Computed density of states near the Fermi level, formation energy and volume per atom of crystals of space group P4/nmm

For 13 crystals of space group P4/nmm, the table gives the density of states near the Fermi level, formation energy and volume per atom, as calculated with r2SCAN in the unnamed plane-wave code.

| crystal | DOS within 0.2 eV of the Fermi level (states/eV per atom) | formation energy (eV/atom) | volume per atom (Å³) |
|---|---|---|---|
| TaNbC2 | 0.33 | −0.7230 | 11.2 |
| RuMoN | 0.66 | −0.0956 | 11.4 |
| TaAlN | 0.37 | −0.6747 | 13.1 |
| AlCu2 | 0.36 | −0.0416 | 13.3 |
| ThCo2Ge2 | 0.78 | −0.5308 | 16.4 |
| ThNi2Ge2 | 0.45 | −0.7415 | 16.6 |
| ZrTaSi | 0.40 | −0.7609 | 18.1 |
| YPt2Ge2 | 0.49 | −0.9415 | 18.4 |
| YInPt2P | 0.64 | −0.8626 | 19.5 |
| LaFeAsSe | 0.56 | −0.8769 | 20.4 |
| LiMgBi | 0.16 | −0.4506 | 23.1 |
| Sc2Sb | 0.85 | −0.9138 | 23.2 |
| BaCuTe2 | 0.21 | −1.0799 | 31.1 |

The volume per atom tends to be smaller where the formation energy is higher. An exception: the formation energy of LiMgBi is higher than that of ThNi2Ge2 (−0.4506 eV/atom against −0.7415 eV/atom), but its volume per atom is larger (23.1 Å³ against 16.6 Å³).